Screening of films with (11-20) faces: ionisation energy, electron affinity and band gap

The 6 films with (11-20) faces considered here were each calculated with r2SCAN, using GPAW, and their ionisation energy, electron affinity and band gap are collected in the table. The geometries were taken from an earlier relaxation with PBE.

```
crystal,crystal structure,film,ionisation energy (eV),electron affinity (eV),band gap (eV)
Li2ZnCdP2(11-20),R3m,8.4 Å,4.389,2.9,1.4
Li4CdP2(11-20),R-3m,6.6 Å,4.353,3.2,1.1
CaCuP(11-20),P6_3/mmc,4.0 Å,3.892,2.8,1.1
Si3Sn(11-20),R3m,"8.1 Å, H-capped",4.830,3.4,1.4
InBP2(11-20),–,"7 Å, P at the surface",5.011,4.2,0.8
B2PN(11-20),R3m,8.7 Å,5.008,4.4,0.6
```

The highest ionisation energy in the table belongs to InBP2(11-20), with 5.011 eV. At the other end of the range lies CaCuP(11-20), with 3.892 eV. The data suggest a general tendency: where the electron affinity is larger, the ionisation energy is usually higher too. An exception is Li4CdP2(11-20). Its electron affinity (3.2 eV) is larger than that of Li2ZnCdP2(11-20) (2.9 eV), yet its ionisation energy, 4.353 eV, is lower than the 4.389 eV of Li2ZnCdP2(11-20).